# Crystals with the Heusler structure: lattice parameter a and density

The table below lists lattice parameter a and density for 6 crystals with the Heusler structure, calculated with CHGNet 0.3.0 in the chgnet package. The average atomic mass column is taken from the chemical formula, not computed.

<table>
<tr><th>crystal</th><th>a (Å)</th><th>mean atomic mass (u)</th><th>density (g/cm³)</th></tr>
<tr><td>Y2CuAu</td><td>7.11</td><td>109.58</td><td>8.11</td></tr>
<tr><td>LiInAg2</td><td>6.65</td><td>84.38</td><td>7.62</td></tr>
<tr><td>MnPd2Ge</td><td>6.24</td><td>85.10</td><td>9.29</td></tr>
<tr><td>LiGa2Rh</td><td>6.11</td><td>62.32</td><td>7.27</td></tr>
<tr><td>MnGaNi2</td><td>5.79</td><td>60.51</td><td>8.29</td></tr>
<tr><td>VMn2Si</td><td>5.67</td><td>47.23</td><td>6.90</td></tr>
</table>

The largest lattice parameter a in the table belongs to Y2CuAu (7.11 Å), the smallest to VMn2Si (5.67 Å). Lattice parameter a tends to follow mean atomic mass: the entries with a higher mean atomic mass mostly show a larger lattice parameter a.

The tendency breaks for MnPd2Ge and LiInAg2. Although the mean atomic mass of MnPd2Ge (85.10 u) is higher than that of LiInAg2 (84.38 u), the lattice parameter a of MnPd2Ge (6.24 Å) is smaller than that of LiInAg2 (6.65 Å). Mean lattice parameter a: 5.90 Å for the 3 crystals that contain manganese, 6.62 Å for the remaining ones.